Using Quantum ESPRESSO 7.5, the work function, density of states near the Fermi level and surface energy of the 13 films that contain niobium collected in this table were computed with PBE.

```
crystal,crystal structure,film,work function (eV),DOS within 0.2 eV of the Fermi level (states/eV per atom),surface energy (J/m²)
NbW2Mo2(010),Cm,6.8 Å,4.678,1.04,3.03
TaNb2C3(001),Immm,9.5 Å,3.776,0.40,2.94
TaNbW3(110),I4mm,9.1 Å,4.652,0.78,2.91
NbW2Mo3(010),Cmm2,9.0 Å,4.587,0.85,2.88
NbVC2(10-10),R-3m,3.6 Å,3.850,0.58,2.57
TiNbN2(11-20),P-6m2,7.3 Å,3.983,0.50,2.49
TiNbP2(100),Imm2,9.9 Å,4.570,0.83,2.36
TiNb2MoN4(11-20),P-6m2,5.8 Å,3.656,0.69,2.34
NbPdSi(001),Pnma,7.5 Å,4.249,0.85,2.20
TiNbSi2(100),Immm,5.4 Å,4.088,0.90,1.93
NbWSi2Ge2(010),Amm2,4.7 Å,4.447,0.96,1.72
ZrNbCN(110),P4/mmm,6.9 Å,2.954,0.42,1.31
Nb2TeC(100),Imm2,9.6 Å,4.300,0.54,0.71
```

Moving to entries with a larger work function, one usually finds that the density of states near the Fermi level is higher as well. This does not hold for TaNbW3(110) compared with TiNbSi2(100). With a larger work function, 4.652 eV versus 4.088 eV, TaNbW3(110) nonetheless has a lower density of states near the Fermi level, 0.78 states/eV per atom versus 0.90 states/eV per atom. Across the table, the density of states near the Fermi level ranges from 0.40 states/eV per atom for TaNb2C3(001) to 1.04 states/eV per atom for NbW2Mo2(010).